Calculated maximum shift of a host atom, defect formation energy and density of states near the Fermi level of point defects in crystals that contain tin

Below are the maximum shift of a host atom, defect formation energy and density of states near the Fermi level of 8 point defects in crystals that contain tin, all calculated in VASP 6.6.1 at the PBEsol level.

<table>
<tr><th>crystal</th><th>crystal structure</th><th>defect</th><th>max. shift of a host atom (Å)</th><th>defect formation energy (eV)</th><th>DOS within 0.4 eV of the Fermi level (states/eV per atom)</th></tr>
<tr><td>SnGeSiC</td><td>P6_3mc</td><td>Si-on-Sn antisite, cell of 32 atoms</td><td>0.212</td><td>-0.081</td><td>0.11</td></tr>
<tr><td>Li2CdGe2Sn</td><td>R3m</td><td>Ge-on-Sn antisite, cell of 24 atoms</td><td>0.119</td><td>0.345</td><td>0.20</td></tr>
<tr><td>Si2Ge5Sn</td><td>P3m1</td><td>Sn vacancy, cell of 31 atoms</td><td>0.637</td><td>1.478</td><td>0.24</td></tr>
<tr><td>CdSnSb2</td><td>P3m1</td><td>Sb vacancy (next to 3 Cd and 1 Sn), cell of 35 atoms</td><td>0.612</td><td>0.895</td><td>0.26</td></tr>
<tr><td>Si4GeSnC4</td><td>R3m</td><td>C vacancy (site 2 of 4), cell of 29 atoms</td><td>0.446</td><td>2.905</td><td>0.26</td></tr>
<tr><td>AgPd2Sn2</td><td>P3m1</td><td>Pd-on-Ag antisite, cell of 30 atoms</td><td>0.124</td><td>-0.376</td><td>0.34</td></tr>
<tr><td>SnSb</td><td>rock salt</td><td>Sb-on-Sn antisite, cell of 32 atoms</td><td>0.004</td><td>0.015</td><td>0.47</td></tr>
<tr><td>FeRu2Sn</td><td>Heusler</td><td>Ru vacancy, cell of 31 atoms</td><td>0.161</td><td>0.479</td><td>0.77</td></tr>
</table>

Broadly, defect formation energy and maximum shift of a host atom rise together, so a higher defect formation energy usually means a larger maximum shift of a host atom. Compare the Ge-on-Sn antisite in Li2CdGe2Sn and the Si-on-Sn antisite in SnGeSiC: the defect formation energy is 0.345 eV against -0.081 eV, so higher for the Ge-on-Sn antisite in Li2CdGe2Sn, but the maximum shift of a host atom of the Ge-on-Sn antisite in Li2CdGe2Sn, 0.119 Å, is smaller than the 0.212 Å of the Si-on-Sn antisite in SnGeSiC. The maximum shift of a host atom ranges from 0.004 Å for the Sb-on-Sn antisite in SnSb to 0.637 Å for the Sn vacancy in Si2Ge5Sn. The 3 crystals that contain silicon average 0.432 Å in maximum shift of a host atom, the others 0.204 Å. Defects are neutral, and the pure elements serve as the source and sink of atoms.